## Calculated ionisation energy and minimum direct gap of sheets that contain bismuth

For 13 sheets that contain bismuth, the table gives the ionisation energy and minimum direct gap as calculated with HSE06@PBE in GPAW 26.7.0. All crystal structures are relaxed beforehand with r2SCAN+D3(BJ).

| crystal | form | ionisation energy (eV) | minimum direct gap (eV) |
|---|---|---|---|
| Bi3SbTe6 | 2 layers | 5.20 | 0.92 |
| Bi2BrClO2 | 2 layers | 7.89 | 3.91 |
| Bi2Te2S | turned 180°, Te over S | 5.43 | 1.11 |
| Bi2S2O | 2 layers | 5.21 | 1.07 |
| Bi2TeSe2 | parallel, Se over Se | 6.02 | 1.69 |
| BiSb3Se6 | 2 layers | 5.54 | 0.75 |
| BiI3 | 2 layers | 6.90 | 3.21 |
| Bi2Sb2Te5Se | 2 layers | 5.13 | 0.78 |
| BiSbI6 | single layer | 6.63 | 3.07 |
| BiBrO | 2 layers | 7.76 | 3.58 |
| Bi2S3 | parallel, S over Bi | 6.57 | 1.48 |
| BiSbTeSe2 | single layer | 5.83 | 1.58 |
| Bi2Te3 | single layer | 5.65 | 1.68 |

With 3.91 eV, Bi2BrClO2 tops the table in minimum direct gap, and BiSb3Se6 comes last with 0.75 eV. The data show a broad trend in which the minimum direct gap is larger where the ionisation energy is higher. The tendency does not hold for BiSb3Se6 and Bi3SbTe6. With an ionisation energy of 5.54 eV, BiSb3Se6 exceeds Bi3SbTe6 (5.20 eV) in this respect, but its minimum direct gap of 0.75 eV is smaller than that of Bi3SbTe6, which is 0.92 eV. BiSbI6 and Bi2S3 have nearly the same ionisation energy (6.63 eV and 6.57 eV), but their minimum direct gap differs clearly (3.07 eV against 1.48 eV).